### Maximum atomic spin moment, change in volume per atom and distance to the site's neighbours for point defects in crystals that contain nitrogen

For this exercise, 9 point defects in crystals that contain nitrogen were calculated with PBE in Quantum ESPRESSO, and the table gives their maximum atomic spin moment, change in volume per atom and distance to the site's neighbours.

| crystal | crystal structure | defect | max. spin moment of an atom (μB) | change in volume (%) | mean distance to neighbours (Å) |
|---|---|---|---|---|---|
| Li2CN2 | I4/mmm | Si-doped, cell of 45 atoms | 0.080 | 5.180 | 1.7410 |
| Si3N4 | P6_3/m | 6.25% C | 0.378 | 1.300 | 1.8120 |
| Hf3Si3N8 | R3 | 12.5% C | 0.423 | 2.258 | 1.9088 |
| TiWCN | P3m1 | 25% Ta | 0.464 | 1.147 | 2.2028 |
| Hf3Ge3N8 | R3 | C-doped, cell of 28 atoms | 0.504 | 1.270 | 2.0455 |
| CsLaNF | R3m | C-doped, cell of 28 atoms | 0.566 | 1.107 | 2.5296 |
| Hf2CrN3 | P-3m1 | 12.5% Zr | 1.878 | 0.305 | 2.2768 |
| HfCrCN | Cm | Ge-doped, cell of 32 atoms | 1.938 | 3.368 | 2.4921 |
| TaN | P6_3/mmc | Mn-doped, cell of 32 atoms | 2.553 | -0.902 | 2.2526 |

If we order the crystals by distance to the site's neighbours, the maximum atomic spin moment mostly increases along the list as well. A case that runs against it is C-doped CsLaNF, whose distance to the site's neighbours of 2.5296 Å exceeds the 2.2526 Å of Mn-doped TaN, while its maximum atomic spin moment of 0.566 μB is smaller than the value for Mn-doped TaN, 2.553 μB. In this set, no crystal has a maximum atomic spin moment above that of Mn-doped TaN (2.553 μB), and none has one below that of Si-doped Li2CN2 (0.080 μB).